For 11 single layers, the table gives the band gap, in-plane Young's modulus and work function as calculated with r2SCAN in VASP 6.6.1.

| crystal | band gap (eV) | in-plane Young's modulus (N/m) | work function (eV) |
|---|---|---|---|
| VSe2 | 0.00 | 20.1 | 5.3 |
| TiCl2 | 0.00 | 45.1 | 4.1 |
| SnTeSe | 0.00 | 46.1 | 5.5 |
| ZrTe2 | 0.00 | 47.1 | 4.9 |
| RuO2 | 0.00 | 47.3 | 6.5 |
| TaTe2 | 0.00 | 60.2 | 4.5 |
| NbTe2 | 0.00 | 63.5 | 5.2 |
| TiSe2 | 0.00 | 66.3 | 5.4 |
| NbTeSe | 0.00 | 75.9 | 5.3 |
| Si | 0.00 | 77.1 | 4.7 |
| IrO2 | 0.00 | 136.2 | 6.7 |

IrO2 has the highest in-plane Young's modulus in the table, 136.2 N/m, and VSe2 the lowest, 20.1 N/m. The in-plane Young's modulus and the work function show no clear relation in this table. Take ZrTe2 (in-plane Young's modulus 47.1 N/m, work function 4.9 eV) and RuO2 (in-plane Young's modulus 47.3 N/m, work function 6.5 eV): nearly the same in-plane Young's modulus, but clearly different work function.